We calculated the net spin moments per atom of 10 crystals of three elements with WC, using FLEUR MaX-R8.1, and collected the results in the table below. The geometries used here had been relaxed with r2SCAN first. The mean atomic mass is not a calculated result. It follows from the formula.

```json
[
  {"crystal": "GaFeCo2 (Heusler)", "net moment per atom (μB)": 1.3, "mean atomic mass (u)": 60.9},
  {"crystal": "TiCr3N4 (Pm-3m)", "net moment per atom (μB)": 0.9, "mean atomic mass (u)": 32.5},
  {"crystal": "MnNi6Sn (P4/mmm)", "net moment per atom (μB)": 0.6, "mean atomic mass (u)": 65.7},
  {"crystal": "Fe3Co3Pt2 (P-4m2)", "net moment per atom (μB)": 1.8, "mean atomic mass (u)": 91.8},
  {"crystal": "NiBiO3 (Imma)", "net moment per atom (μB)": 0.1, "mean atomic mass (u)": 63.1},
  {"crystal": "Ti3CrN4 (P4/mmm)", "net moment per atom (μB)": 0.3, "mean atomic mass (u)": 31.5},
  {"crystal": "VCo2Ni (R-3m)", "net moment per atom (μB)": 0.1, "mean atomic mass (u)": 56.9},
  {"crystal": "TaCo2Ni (R-3m)", "net moment per atom (μB)": 0.0, "mean atomic mass (u)": 89.4},
  {"crystal": "BaCoO3 (P6_3/mmc)", "net moment per atom (μB)": 0.2, "mean atomic mass (u)": 48.9},
  {"crystal": "Ni6PtSn (P4/mmm)", "net moment per atom (μB)": 0.2, "mean atomic mass (u)": 83.2}
]
```

Knowing the mean atomic mass of a crystal in this table says little about its net spin moment per atom. The net spin moment per atom is largest for Fe3Co3Pt2 (1.8 μB) and smallest for TaCo2Ni (0.0 μB).